# Crystals of three elements and their calculated band gaps

The following table reports calculated band gaps for 15 crystals of three elements. The calculations were made with HSE06@PBE, and GPAW 26.7.0 was used throughout. All structures used here were first relaxed with PBEsol. The mean atomic mass given in the table is determined by the composition alone and does not derive from the calculations.

```
crystal,structure,mean atomic mass (u),band gap (eV)
MgSiN2,R3m,20,2.96
YAl7N8,P3m1,24,3.81
NaNbO3,Amm2,33,3.92
MgZn5O6,Cm,37,2.93
SrZrO3,Imma,45,5.54
Zn3WN4,P2_1,55,1.90
Na2Si2Se5,Cmcm,55,3.52
Cs2PtF6,P-3m1,64,4.85
LiInSe2,I-42d,70,2.48
Al2In3As5,Imm2,77,1.08
Rb2PtS2,Immm,86,2.38
CsGeBr3,R3m,89,0.94
MgZn2Te3,I-4m2,90,2.39
Sr3GeTe,P3m1,93,1.03
AgBiS2,R-3m,95,1.07
```

The values of band gap lie between 0.94 eV, found for CsGeBr3, and 5.54 eV, found for SrZrO3. As a rule, the band gap and the mean atomic mass move in opposite directions in this table, although individual crystals may depart from this. An exception is found in SrZrO3 and MgSiN2. The band gap of SrZrO3 is larger (5.54 eV against 2.96 eV), but its mean atomic mass, at 45 u, is higher than that of MgSiN2, at 20 u.